Change in volume per atom, substitution energy and distance to the site's neighbours across a set of germanium-doped crystals

Here we look at 10 germanium-doped crystals. For each one, the change in volume per atom, substitution energy and distance to the site's neighbours were computed with PET-OMat-S, using UPET, and the results are collected in the table.

```
crystal     crystal structure                                                               defect  change in volume (%)  substitution energy (eV)  mean distance to neighbours (Å)
AlN               zinc blende                                           Ge-doped, cell of 54 atoms                  -0.1                     2.536                            1.900
AlInO3                    R3c                                           Ge-doped, cell of 40 atoms                   0.6                     4.618                            1.955
ZnS                    P6_3mc                                           Ge-doped, cell of 32 atoms                   1.4                     3.872                            2.460
Ca2In2O5                 Ima2                                           Ge-doped, cell of 36 atoms                  -0.8                    -0.206                            1.820
MgSe                rock salt                                           Ge-doped, cell of 54 atoms                   0.7                     4.185                            2.782
Sc2AlGaO6                  R3                                           Ge-doped, cell of 40 atoms                  -0.5                     1.372                            1.958
BaAl4                  I4/mmm  Ge-doped, +1.5% biaxial strain in the (001) plane, cell of 25 atoms                  -0.3                    -0.260                            2.716
AgGaS2                  I-42d                                           Ge-doped, cell of 32 atoms                   0.3                     1.622                            2.307
ZrHfTi2Si4                P-1                                           Ge-doped, cell of 32 atoms                   0.5                     0.336                            2.695
VGaC2                      Cm                                           Ge-doped, cell of 40 atoms                  -0.3                    -0.529                            1.998
```

Sort the rows by change in volume per atom and the substitution energy mostly climbs along with it, so a larger change in volume per atom usually means a higher substitution energy. Not every pair follows this rule. Ge-doped ZnS has a larger change in volume per atom than Ge-doped AlInO3 (1.4 % against 0.6 %), yet its substitution energy is lower: 3.872 eV against 4.618 eV.

The same kind of deviation appears for Ge-doped ZrHfTi2Si4 and Ge-doped AlN. Although Ge-doped ZrHfTi2Si4 has the larger change in volume per atom of the two (0.5 % versus -0.1 %), its substitution energy is lower: 0.336 eV for Ge-doped ZrHfTi2Si4 and 2.536 eV for Ge-doped AlN. For substitution energy, the table runs from -0.529 eV for Ge-doped VGaC2 up to 4.618 eV for Ge-doped AlInO3.

All defects are taken as neutral. Their energies refer to atoms exchanged with the pure elements.